The following table holds band gaps of 8 crystals that contain zinc, as computed with PBEsol+U in Quantum ESPRESSO. We take structures that were relaxed beforehand with r2SCAN, not with the method of these calculations. We take the mean atomic mass from the formula, not from the calculations.

```
crystal            band gap (eV)  mean atomic mass (u)
ZrZnO3 (R-3)                4.10                    41
TiZnO3 (R-3)                3.59                    32
ZnWO4 (P2/c)                2.95                    52
ZnGeO3 (R-3)                2.60                    37
ZnGeO3 (R3c)                1.96                    37
MgZn3O4 (Amm2)              1.74                    36
Zn2GaIn3O8 (R-3m)           1.44                    48
Zn3CdO4 (P-4m2)             0.43                    47
```

For the band gap, ZrZnO3 leads the table with 4.10 eV, and Zn3CdO4 comes last with 0.43 eV. The mean atomic mass and the band gap vary here without any clear connection.